**Crystals that contain lead: net spin moment per atom and band gap on the k-point mesh**

We calculated the net spin moment per atom and band gap on the k-point mesh of 7 crystals that contain lead. The method was PBE+U, and the program was VASP 6.6.1. Gaps under 0.1 eV are given as zero. The mean atomic mass in the table comes from the formula alone. No calculation was needed for it.

```
crystal	net moment per atom (μB)	gap on the k-point mesh (eV)	mean atomic mass (u)
Ba4CrPb3O12 (P2/m)	0.100	0.28	70.7
Eu5Ir3Pb2 (I2_13)	3.573	0.00	175.1
VCrPbO4 (Pnma)	0.714	1.54	53.4
Gd2Ag2Pb (P4/mbm)	2.949	0.00	147.5
CaV2PbO6 (Amm2)	0.000	1.57	44.5
KNa3GdPb6 (P6_3/mmc)	0.684	0.00	137.1
MnPbF4 (I4_1/a)	0.000	4.30	56.4
```

There is an inverse tendency between mean atomic mass and band gap on the k-point mesh. Crystals with a higher mean atomic mass mostly show a smaller band gap on the k-point mesh. MnPbF4 and VCrPbO4 run against this trend. MnPbF4 has the higher mean atomic mass (56.4 u against 53.4 u). Yet its band gap on the k-point mesh is larger, at 4.30 eV against 1.54 eV.